Below are the outward shift of the neighbours and maximum shift of a host atom of 12 point defects in crystals that contain carbon. All values come from calculations with PBE in VASP.

| crystal | crystal structure | defect | mean outward shift of neighbours (Å) | max. shift of a host atom (Å) |
|---|---|---|---|---|
| TaC | rock salt | C vacancy, cell of 31 atoms | 0.0 | 0.04 |
| TiSiC2 | P3m1 | C vacancy (site 6 of 8), cell of 47 atoms | 0.0 | 0.08 |
| Ti4Al2CN | P-3m1 | Ti vacancy (next to 3 N), cell of 31 atoms | 0.1 | 0.09 |
| HfMoC | P3m1 | Mo vacancy, cell of 26 atoms | 0.1 | 0.09 |
| Na5C3N6 | Im-3m | N-on-C antisite, cell of 28 atoms | −0.1 | 0.11 |
| ZrHf2CN2 | I4/mmm | C vacancy, cell of 29 atoms | 0.1 | 0.12 |
| Ta2NbC3 | Immm | Ta vacancy, cell of 29 atoms | 0.0 | 0.12 |
| Si4SnC5 | I-4m2 | Sn vacancy, cell of 49 atoms | −0.1 | 0.24 |
| MoSi4C5 | P3m1 | Si vacancy (site 1 of 4), cell of 39 atoms | 0.2 | 0.26 |
| Zr4MoC5 | R-3m | Zr vacancy (site 1 of 2), cell of 29 atoms | 0.1 | 0.27 |
| YB2C2 | P4/mbm | C vacancy, cell of 29 atoms | 0.1 | 0.58 |
| Si2GeC | P3m1 | C vacancy, cell of 35 atoms | −0.3 | 1.58 |

The maximum shift of a host atom does not rise or fall with the outward shift of the neighbours in any consistent manner here. No crystal in the table has a maximum shift of a host atom above that of the C vacancy in Si2GeC, which is 1.58 Å, and none has one below that of the C vacancy in TaC, which is 0.04 Å.